The following table gives calculated values of change in volume per atom and distance to the site's neighbours for 14 point defects in crystals that contain titanium. All calculations used PET-OMat-S and were run in UPET 0.3.1.

```
crystal     crystal structure                                             defect  change in volume (%)  mean distance to neighbours (Å)
Ti2ReB2                P4/mbm                                              25% F                  4.52                            1.998
Ti3Ir                   Pm-3n                                           8.33% Hf                  2.01                            2.956
Ti4Co7Ge6               Im-3m                         Sn-doped, cell of 34 atoms                  1.62                            2.534
TiNbSbO6                  P-1                                            8.33% N                  1.47                            2.096
Ti2N                 I4_1/amd                                              25% C                  1.37                            2.094
CaTiGeO5                 C2/c                         Ta-doped, cell of 32 atoms                  1.07                            2.001
TiAu2                  I4/mmm  11.1% Zr, −0.8% biaxial strain in the (001) plane                  0.93                            2.854
TiCrP                   P-62m                         Cu-doped, cell of 27 atoms                  0.54                            2.655
HfTiO4                  I-4m2                          N-doped, cell of 30 atoms                  0.52                            1.997
TiNbAl2Ru4               R-3m                                           12.5% Zn                  0.04                            2.682
TiMoP2                   Imm2                          S-doped, cell of 36 atoms                 −0.07                            2.486
ZrTiO4                   C2/m                          V-doped, cell of 36 atoms                 −0.15                            1.956
Ti4NiRu5               P4/mmm                                              5% Fe                 −0.29                            2.755
HfTi3Si4                   Pm                          W-doped, cell of 32 atoms                 −1.55                            2.640
```

Of all entries, Ti3Ir with 8.33% Hf has the largest distance to the site's neighbours (2.956 Å) and V-doped ZrTiO4 the smallest (1.956 Å). The distance to the site's neighbours and the change in volume per atom show no clear relation in this table. Of the crystals in the table, 4 contain oxygen. Their mean distance to the site's neighbours is 2.013 Å, against 2.565 Å for the others. With distance to the site's neighbours values of 1.998 Å and 2.001 Å, Ti2ReB2 with 25% F and Ta-doped CaTiGeO5 are almost equal in this respect. Their changes in volume per atom, 4.52 % and 1.07 %, differ clearly.